# Calculated maximum atomic spin moment and formation energy of crystals that contain cobalt

The table lists maximum atomic spin moment and formation energy for 14 crystals that contain cobalt, calculated with PBE in Quantum ESPRESSO 7.5. Mean atomic masses come directly from the formulas, not from the calculations.

<table>
<tr><th>crystal</th><th>mean atomic mass (u)</th><th>max. spin moment of an atom (μB)</th><th>formation energy (eV/atom)</th></tr>
<tr><td>MnCoB2 (P2_1/m)</td><td>33.9</td><td>1.52</td><td>-0.3884</td></tr>
<tr><td>Al2CoCu2 (R3m)</td><td>48.0</td><td>1.18</td><td>0.0072</td></tr>
<tr><td>FeCoMo4B4 (P4/m)</td><td>54.2</td><td>1.89</td><td>-0.4336</td></tr>
<tr><td>Ti2CoCu (P4/nmm)</td><td>54.6</td><td>1.39</td><td>-0.1373</td></tr>
<tr><td>FeCo (CsCl type)</td><td>57.4</td><td>2.83</td><td>-0.0711</td></tr>
<tr><td>MnFe2CoNi8 (Pmm2)</td><td>57.9</td><td>3.28</td><td>-0.0997</td></tr>
<tr><td>Fe2Co2Ni3 (I4mm)</td><td>57.9</td><td>2.62</td><td>-0.0109</td></tr>
<tr><td>Ti3Co2NiGe3 (Amm2)</td><td>59.8</td><td>0.40</td><td>-0.5947</td></tr>
<tr><td>Co4GeAs (P-6m2)</td><td>63.9</td><td>0.53</td><td>-0.0094</td></tr>
<tr><td>Fe3Co2Rh (Pmma)</td><td>64.7</td><td>3.01</td><td>-0.0517</td></tr>
<tr><td>AlCoRh2 (P-3m1)</td><td>72.9</td><td>1.97</td><td>-0.3035</td></tr>
<tr><td>MnCoCu3Pd3 (P-4m2)</td><td>78.0</td><td>3.92</td><td>-0.0432</td></tr>
<tr><td>Co3Bi2S2 (C2/m)</td><td>94.1</td><td>0.48</td><td>-0.2139</td></tr>
<tr><td>CoCuRePb (F-43m)</td><td>129.0</td><td>1.36</td><td>0.8169</td></tr>
</table>

No clear link between the formation energy and the maximum atomic spin moment appears here. Mean maximum atomic spin moment: 2.73 μB for the 5 crystals that contain iron, 1.42 μB for the others.